Computed values of the band gap, ionisation energy and electron affinity are given for 12 films that contain silicon. We used HSE06@PBE within GPAW. Before computing these properties, we relaxed each structure with PBE.

| crystal | crystal structure | film | band gap (eV) | ionisation energy (eV) | electron affinity (eV) |
|---|---|---|---|---|---|
| Si2CN4(100) | Aea2 | 11.1 Å | 5.13 | 7.45 | 2.32 |
| SiGe3(10-10) | P6_3mc | 10.4 Å, H-capped | 1.40 | 4.78 | 3.38 |
| Si7Ge(010) | Cmm2 | 4.7 Å, H-capped | 1.69 | 5.41 | 3.72 |
| SiGe2(100) | C2/m | 12.0 Å, H-capped | 1.55 | 4.73 | 3.19 |
| MgSiN2(11-20) | P3m1 | 4.7 Å | 2.77 | 6.05 | 3.28 |
| Si3Ge(010) | Imm2 | 19.3 Å, H-capped | 1.04 | 4.72 | 3.68 |
| SiC(110) | zinc blende | 15.5 Å, H-capped | 2.61 | 5.65 | 3.04 |
| SiSe2(110) | I-42d | 10.6 Å | 2.92 | 6.83 | 3.91 |
| SnSiO4(110) | I4_1/amd | 11.6 Å | 3.39 | 9.26 | 5.86 |
| SiGeN2O(100) | P2_1 | 4.8 Å | 3.96 | 7.83 | 3.88 |
| ZnSiN2(11-20) | R3m | 7.6 Å | 2.48 | 6.50 | 4.02 |
| Si4Ge(100) | C2/m | 11.3 Å, H-capped | 1.77 | 5.14 | 3.37 |

In most cases, the crystals with a higher ionisation energy also have a larger band gap. The trend does not hold for SnSiO4(110) and Si2CN4(100). SnSiO4(110) has an ionisation energy of 9.26 eV, which is higher than the 7.45 eV of Si2CN4(100). Its band gap of 3.39 eV is still smaller than the 5.13 eV of Si2CN4(100). SnSiO4(110) has the highest ionisation energy in the table, at 9.26 eV. Si3Ge(010) has the lowest, at 4.72 eV.